## Table of band gap, elastic constant C13 and effective hole mass for crystals that contain bromine

We computed the band gap, elastic constant C13 and effective hole mass of 7 crystals that contain bromine at the LDA level in SIESTA 5.4.2, and the table gathers the values.

```
crystal      structure  band gap (eV)  C13 (GPa)  hole mass (mₑ)
Mg4AsBr3Cl2      P-62m          2.168       13.1           2.801
Mg4AsBr5         P-62m          1.909       13.5           1.504
Hf2BrN2Cl          R3m          1.832       19.8           0.963
NaLiBr2         P4/mmm          4.540       12.8           0.832
Mg2BrCl3          P3m1          4.601       11.2           0.814
InSb2BrO4       P4/mmm          0.673       45.0           0.657
CuAgBr2           P3m1          0.680       48.9           0.527
```

Broadly, where the band gap is larger, the elastic constant C13 is lower. The trend does not hold for CuAgBr2 and InSb2BrO4. Although the band gap of CuAgBr2 is larger (0.680 eV versus 0.673 eV), its elastic constant C13 (48.9 GPa) is higher than that of InSb2BrO4 (45.0 GPa).

At the top end of the elastic constant C13 values sits CuAgBr2 with 48.9 GPa. At the bottom end is Mg2BrCl3 with 11.2 GPa. The mean elastic constant C13 is 12.6 GPa among the 3 entries that contain magnesium and 31.6 GPa among those that do not.